The following table collects the calculated outward shift of the neighbours and maximum shift of a host atom of 10 point defects in crystals that contain aluminium. The calculations were carried out in VASP at the PBE level.

```
crystal   crystal structure                                             defect  mean outward shift of neighbours (Å)  max. shift of a host atom (Å)
AlB4Sb5                Imm2   Al-on-B antisite (site 2 of 2), cell of 30 atoms                                   0.2                          0.269
AlBN2                 P-4m2                 Al-on-B antisite, cell of 32 atoms                                   0.2                          0.220
AlAs            zinc blende                Al-on-As antisite, cell of 32 atoms                                   0.1                          0.097
Al3PN2                 P3m1          N vacancy (site 1 of 4), cell of 35 atoms                                   0.0                          0.185
AlGaSbAs               Pmm2                Ga-on-Al antisite, cell of 32 atoms                                   0.0                          0.009
Al5Ni2             P6_3/mmc         Ni vacancy (9-fold site), cell of 27 atoms                                   0.0                          0.145
AlGa5N6                  Cm  Al-on-Ga antisite (site 1 of 5), cell of 24 atoms                                  -0.1                          0.054
Al4InP5                 R3m         Al vacancy (site 1 of 4), cell of 29 atoms                                  -0.1                          0.418
MnAl2O4              spinel                Al-on-Mn antisite, cell of 28 atoms                                  -0.2                          0.174
AlGaSbP                 R3m                       Sb vacancy, cell of 27 atoms                                  -0.3                          0.595
```

The 3 crystals that contain gallium have a mean outward shift of the neighbours of -0.1 Å. For the remaining crystals the mean is 0.0 Å. For the crystals in the table, the maximum shift of a host atom does not follow the outward shift of the neighbours in any evident way.